We calculated the elastic constant C33, elastic constant C12, elastic constant C13 and volume per atom of 12 crystals of space group I-4m2 that contain sulfur. The method was Stillinger-Weber. The calculations ran in LAMMPS 22 Jul 2025.

| crystal | C33 (GPa) | C12 (GPa) | C13 (GPa) | volume per atom (Å³) |
|---|---|---|---|---|
| Zn7Se2S5 | 116.09 | 57.1 | 67 | 20.74 |
| ZnHg4S5 | 94.96 | 48.0 | 58 | 23.95 |
| Cd7Se2S5 | 101.45 | 26.4 | 38 | 25.63 |
| Hg7Se2S5 | 85.24 | 41.5 | 52 | 25.95 |
| Zn3Se2S | 113.61 | 49.5 | 61 | 21.89 |
| Cd4HgS5 | 104.66 | 29.5 | 42 | 24.89 |
| Hg5Se4S | 74.17 | 35.6 | 45 | 27.51 |
| Zn3Te2S | 92.86 | 51.3 | 58 | 25.49 |
| Hg5TeSe2S2 | 74.35 | 37.4 | 46 | 27.86 |
| Zn2Cd3TeS4 | 91.21 | 41.5 | 50 | 24.21 |
| ZnCd4TeS4 | 92.69 | 34.2 | 44 | 25.29 |
| Zn5TeS4 | 99.36 | 62.0 | 68 | 21.68 |

Crystals with a larger volume per atom mostly have a lower elastic constant C33. The tendency does not hold for Cd7Se2S5 and Zn2Cd3TeS4. The volume per atom of Cd7Se2S5 is 25.63 Å³, that of Zn2Cd3TeS4 is 24.21 Å³. The elastic constant C33 of Cd7Se2S5 is 101.45 GPa, that of Zn2Cd3TeS4 is 91.21 GPa, so it is higher for Cd7Se2S5.